**Maximum shift of a host atom, outward shift of the neighbours and maximum gap near the Fermi level of point defects in crystals that contain gallium**

This table holds calculated maximum shift of a host atom, outward shift of the neighbours and maximum gap near the Fermi level of 19 point defects in crystals that contain gallium. Method: PBE, program: unnamed code.

```
crystal,crystal structure,defect,max. shift of a host atom (Å),mean outward shift of neighbours (Å),max. gap near the Fermi level (eV)
GaAlAs2,P-4m2,"As-on-Ga antisite, cell of 32 atoms",0.13,0.13,0.222
GaInAsP,Cm,"P vacancy (next to 4 Ga), cell of 35 atoms",0.59,-0.08,0.256
GaInP2,Pmn2_1,"P-on-In antisite, −2.25% biaxial strain in the (001) plane, cell of 32 atoms",0.21,-0.11,0.269
AlGaAg2Se4,I-4,"Al-on-Ag antisite (site 2 of 2), cell of 40 atoms",0.13,-0.12,0.459
AlGaIn2N4,I-4,"Al-on-Ga antisite, cell of 32 atoms",0.06,-0.06,0.938
AlGa3B2P6,Cm,"Ga-on-B antisite, cell of 36 atoms",0.30,0.27,0.961
Sc3Al2GaN6,R3,"N vacancy (site 2 of 4), cell of 23 atoms",0.08,-0.05,1.080
Al3Ga5N8,P3m1,"Ga vacancy (site 5 of 5), cell of 47 atoms",0.21,0.21,1.468
AlGaIn2O6,P-6m2,"In vacancy, cell of 39 atoms",0.18,0.17,1.575
Ga3InO6,Cm,"In-on-Ga antisite (site 2 of 3), cell of 30 atoms",0.18,0.16,1.636
GaAlP2,P-4m2,"Ga-on-Al antisite, cell of 32 atoms",0.00,0.00,1.657
Al2Ga3InN6,Cm,"Al-on-Ga antisite (site 1 of 3), cell of 36 atoms",0.06,-0.05,1.760
AlGa2N3,P6_3mc,"N vacancy (next to 3 Al and 1 Ga), cell of 47 atoms",0.16,-0.03,2.204
GaN,zinc blende,"N vacancy, cell of 31 atoms",0.03,-0.03,2.353
GaBiO3,R3c,"Bi-on-Ga antisite, cell of 30 atoms",0.34,0.25,2.453
Al2GaInO6,R3,"Ga vacancy, cell of 39 atoms",0.27,0.18,2.638
Sc2GaInO6,R3,"Ga-on-In antisite, cell of 40 atoms",0.19,-0.12,3.053
Al5GaN6,Cm,"Ga-on-Al antisite (site 3 of 5), cell of 36 atoms",0.06,0.05,3.446
GaF3,R-3c,"Ga vacancy, cell of 31 atoms",0.61,-0.02,3.943
```

- Maximum gap near the Fermi level ranges from 0.222 eV for the As-on-Ga antisite in GaAlAs2 to 3.943 eV for the Ga vacancy in GaF3.
- Sorting by the maximum gap near the Fermi level leaves the outward shift of the neighbours without a clear pattern.
- Among the 4 crystals that contain phosphorus, the mean maximum gap near the Fermi level is 0.786 eV. Among the others it is 1.949 eV.
- A similar maximum gap near the Fermi level need not mean a similar outward shift of the neighbours. The In-on-Ga antisite in Ga3InO6 has 1.636 eV and 0.16 Å, the Ga-on-Al antisite in GaAlP2 has 1.657 eV and 0.00 Å.